**Minimum direct gap, effective electron mass and mean nearest-neighbour distance across crystals that contain yttrium**

Here we give the minimum direct gap, effective electron mass and mean nearest-neighbour distance for 12 crystals that contain yttrium. These are calculated values, obtained with PBE in VASP. The mean atomic mass column needs no calculation, since it is fixed by the formula of each crystal.

```
crystal     structure  minimum direct gap (eV)  electron mass (mₑ)  mean atomic mass (u)  mean nearest-neighbour distance (Å)
YTaO4            C2/m                      4.3                 1.1                  55.6                               1.9841
YAl3O6             R3                      4.9                 0.4                  26.6                               1.9199
Li4Y3GaSe8        R3m                      0.7                 0.4                  62.2                               2.5465
YSc6GaN8         C2/m                      0.3                 0.2                  33.8                               2.1998
Y2ZnO4            R3m                      2.3                 0.4                  43.9                               2.1197
LuYSc2O6        P-6m2                      3.2                 0.9                  45.0                               2.1097
YAl2BiO6        I-42m                      2.7                 0.3                  44.8                               2.0071
YHSe            P-6m2                      1.9                 0.3                  56.3                               2.4660
YAl4GaN6           Cm                      2.9                 0.3                  29.2                               1.9269
YSc2GaN4          R3m                      1.5                 0.3                  38.1                               2.2595
CaYScO4          I4mm                      3.6                 0.4                  34.0                               2.0738
SrYTaZnO6       F-43m                      2.9                 0.8                  51.9                               2.1491
```

On the whole, the larger the mean nearest-neighbour distance, the smaller the minimum direct gap. The rule does not hold for every pair. Although CaYScO4 has the larger mean nearest-neighbour distance (2.0738 Å, compared with 1.9269 Å for YAl4GaN6), its minimum direct gap of 3.6 eV is larger than the 2.9 eV of YAl4GaN6. Of all the crystals in the table, Li4Y3GaSe8 has the largest mean nearest-neighbour distance (2.5465 Å) and YAl3O6 has the smallest mean nearest-neighbour distance (1.9199 Å).